### Table: change in volume per atom, distance to the site's neighbours and maximum gap near the Fermi level of point defects in crystals that contain sulfur

Entries: 15 point defects in crystals that contain sulfur. Columns: change in volume per atom, distance to the site's neighbours and maximum gap near the Fermi level, as calculated with PBE+D3(BJ) in GPAW 26.7.0.

```
crystal	crystal structure	defect	change in volume (%)	mean distance to neighbours (Å)	max. gap near the Fermi level (eV)
WMoSe3S	P3m1	25% Bi	3.33	2.83	0.7
GaS	R-3m	Sn-doped, cell of 28 atoms	2.47	2.63	0.8
ReSeS	P-1	25% Cl	1.82	2.60	0.8
W3MoS8	Pmm2	Br-doped, cell of 24 atoms	0.91	2.63	0.6
SnS2	P6_3mc	6.25% As	0.50	2.73	0.4
ZrSnSe3S	P3m1	Br-doped, −1% biaxial strain in the (0001) plane, cell of 24 atoms	0.38	2.80	0.3
Mo3SeS5	Cm	10% Cl	0.17	2.50	0.6
W2SeS3	P-6m2	8.33% Ta	0.04	2.45	0.7
ZrHf2S6	P-3m1	Cl-doped, cell of 36 atoms	-0.08	2.66	0.7
WMoS4	P-6m2	As-doped, cell of 24 atoms	-0.26	2.53	0.4
Mo4SeS7	Pm	7.14% As	-0.38	2.52	0.4
Ga2SeS	P3m1	4.17% Zn	-0.80	2.42	0.8
Ga4Se3S	Pm	As-doped, cell of 32 atoms	-0.87	2.42	0.6
WSeS	P6_3mc	Re-doped, cell of 24 atoms	-1.05	2.47	0.6
Al4Se3S	P3m1	Fe-doped, cell of 32 atoms	-1.22	2.39	0.2
```

As a rule, though not without exceptions, a crystal with a larger distance to the site's neighbours also has a larger change in volume per atom. Not every pair follows this. For Br-doped ZrSnSe3S the distance to the site's neighbours is 2.80 Å, for Sn-doped GaS it is 2.63 Å, yet the change in volume per atom of Br-doped ZrSnSe3S, at 0.38 %, is smaller than the 2.47 % of Sn-doped GaS.